Crystals that contain phosphorus: minimum optical phonon frequency and Young's modulus

The table lists the minimum optical phonon frequency and Young's modulus of 11 crystals that contain phosphorus. All values were calculated with LDA in VASP.

| crystal | min. optical phonon at Γ (cm⁻¹) | Young's modulus (GPa) |
|---|---|---|
| Ga3SbAsP (P3m1) | 47.3 | 103 |
| AlGaSbP (P3m1) | 60.2 | 97 |
| Al3SbAsP (P3m1) | 53.3 | 96 |
| B2PN (P-4m2) | 407.4 | 511 |
| InP (wurtzite) | 51.6 | 87 |
| B3SbAsP (P3m1) | 104.9 | 274 |
| GaIn2P3 (I-4m2) | 62.9 | 100 |
| Al2PN (P3m1) | 144.4 | 150 |
| TaNbP2 (Imm2) | 165.3 | 307 |
| Al3As2P (P3m1) | 47.5 | 109 |
| Os2P2NCl (Pc) | 120.2 | 312 |

In this table, Young's modulus and minimum optical phonon frequency mostly rise together. A few crystals may depart from this. Ga3SbAsP and Al3SbAsP run against this trend. Ga3SbAsP has the higher Young's modulus (103 GPa against 96 GPa). Yet its minimum optical phonon frequency is lower, at 47.3 cm⁻¹ against 53.3 cm⁻¹. The calculations do not establish that each crystal can be made. Some of the crystals exist only on paper.